# Crystals of three elements: calculated density of states near the Fermi level and Fermi velocity

This screening covered 16 crystals of three elements. Their density of states near the Fermi level and Fermi velocity were computed with WC in FLEUR MaX-R8.1 and are collected in the table. The structures were not relaxed with the method used for these calculations. They come from an earlier relaxation with LDA. Unlike the other columns, the mean atomic mass comes from the formula alone, not from the calculations.

\begin{tabular}{lrrrr}
\hline
crystal & structure & DOS within 0.2 eV of the Fermi level (states/eV per atom) & mean Fermi velocity (×10⁵ m/s) & mean atomic mass (u) \\
\hline
TaNbC2 & P-6m2 & 0.432 & 6.12 & 74 \\
AlCuPt2 & P4/mmm & 0.181 & 6.03 & 120 \\
TiTaSi2 & Pmmm & 0.526 & 5.38 & 71 \\
LiPbBi & half-Heusler & 0.264 & 5.36 & 141 \\
TiTaSi2 & Cmmm & 0.505 & 4.58 & 71 \\
Al2CoCu & P4/mmm & 0.465 & 4.52 & 44 \\
CrWB2 & Amm2 & 0.550 & 4.29 & 64 \\
TiTaN2 & P-6m2 & 0.428 & 3.94 & 64 \\
TiVSi2 & Pmmm & 0.674 & 3.93 & 39 \\
HfTa2Fe & P4/mmm & 0.828 & 3.86 & 149 \\
Al2CoRu & P4/mmm & 0.555 & 3.86 & 53 \\
TaAl2Ni & I-4m2 & 0.757 & 3.17 & 73 \\
HfTi2Fe & P4/mmm & 1.044 & 3.04 & 83 \\
Sc2HfFe & P4/mmm & 1.015 & 2.65 & 81 \\
La2ScNb & Pmm2 & 1.313 & 2.54 & 104 \\
Y2ScNb & Pmm2 & 1.184 & 2.38 & 79 \\
\hline
\end{tabular}

Crystals with a higher Fermi velocity tend to have a lower density of states near the Fermi level, though not without exceptions. Compare TiTaSi2 (Pmmm) and TiTaN2. The Fermi velocity of TiTaSi2 (Pmmm) (5.38 ×10⁵ m/s) is higher than that of TiTaN2 (3.94 ×10⁵ m/s), but the density of states near the Fermi level of TiTaSi2 (Pmmm) (0.526 states/eV per atom) is higher than that of TiTaN2 (0.428 states/eV per atom).